**Maximum shift of a host atom and outward shift of the neighbours of point defects in crystals that contain selenium: calculated values**

The following table gives calculated values of the maximum shift of a host atom and outward shift of the neighbours for 10 point defects in crystals that contain selenium. All calculations were carried out with rev-vdW-DF2 in Quantum ESPRESSO 7.5.

\begin{tabular}{lrrrr}
\hline
crystal & crystal structure & defect & max. shift of a host atom (Å) & mean outward shift of neighbours (Å) \\
\hline
Mo2Se3S & C2/m & Se vacancy (site 3 of 3), cell of 23 atoms & 0.05 & -0.05 \\
Mo2Te3Se & P3m1 & Mo-on-Te antisite (site 3 of 3), cell of 24 atoms & 0.14 & -0.13 \\
GeSb2Te2Se2 & R3m & Te vacancy (3-fold site), cell of 27 atoms & 0.32 & 0.21 \\
WMoSeS3 & P3m1 & W-on-Mo antisite, cell of 24 atoms & 0.01 & 0.00 \\
Mo4Se3S5 & P3m1 & S vacancy (site 5 of 5), cell of 35 atoms & 0.09 & 0.01 \\
Bi3TeSe2 & P3m1 & Se-on-Bi antisite (site 6 of 6), cell of 36 atoms & 0.11 & 0.06 \\
TiWSe4 & P-6m2 & Se vacancy (next to 3 W), cell of 23 atoms & 0.08 & -0.06 \\
WMoSe4 & P-6m2 & W-on-Se antisite (next to 3 W), cell of 24 atoms & 0.16 & -0.16 \\
WMoTe3Se & P3m1 & Se-on-Te antisite (site 2 of 3), cell of 24 atoms & 0.05 & -0.04 \\
GaInSe2 & P3m1 & Se vacancy (site 4 of 4), cell of 31 atoms & 0.26 & -0.25 \\
\hline
\end{tabular}

The outward shift of the neighbours and the maximum shift of a host atom did not show any clear connection here.